The 8 crystals that contain aluminium in this table are compared by effective electron mass and minimum direct gap. The calculations used PBEsol and were run in GPAW 26.7.0. The structures were not relaxed with the method used here but were obtained earlier with PBE. Unlike the calculated properties, the mean atomic mass requires nothing beyond the formula.

```
crystal      structure  mean atomic mass (u)  electron mass (mₑ)  minimum direct gap (eV)
AlInCu2S4        P-3m1                  49.6                 0.2                      1.5
AlInO3             R3m                  38.0                 0.2                      2.2
AlInO3             R3c                  38.0                 0.3                      2.2
Al2GaInO6           R3                  33.5                 0.3                      2.9
LaLuAl2O6        P-3m1                  46.4                 0.4                      3.5
La2Al3BiO9        Cmmm                  47.4                 0.7                      3.3
TaAlO4            Cmmm                  45.3                 0.8                      1.6
Al3BiAs2O12         C2                  35.1                 1.9                      1.8
```

Of the crystals in the table, 4 contain indium. Their mean effective electron mass is 0.2 mₑ, against 0.9 mₑ for the remaining crystals. Sorted by effective electron mass, the crystals show no systematic order in mean atomic mass.